Using PySCF 2.15.1, the effective hole mass and band gap were calculated at the PBE level for 6 crystals of space group P31m, and the values are summarised in the following table. The crystal structures used in these calculations had previously been relaxed with PBEsol. Unlike the other columns, the mean atomic mass is obtained from the formula rather than from the calculations.

| crystal | mean atomic mass (u) | hole mass (mₑ) | band gap (eV) |
|---|---|---|---|
| Si3Ge2PbC6 | 42 | 0.52 | 1.90 |
| Si3GePb2C6 | 54 | 0.47 | 1.44 |
| Al6SbAs5 | 55 | 0.27 | 1.39 |
| Al6Sb5As | 70 | 0.23 | 0.94 |
| AlIn3B2Sb3P3 | 71 | 0.18 | 0.64 |
| Al2In3BSb3P3 | 72 | 0.17 | 0.39 |

The effective hole mass follows the band gap in rank for every crystal in the table: both properties place the crystals in the same order. At 0.52 mₑ, the effective hole mass of Si3Ge2PbC6 is the largest in the set. The smallest value, 0.17 mₑ, belongs to Al2In3BSb3P3.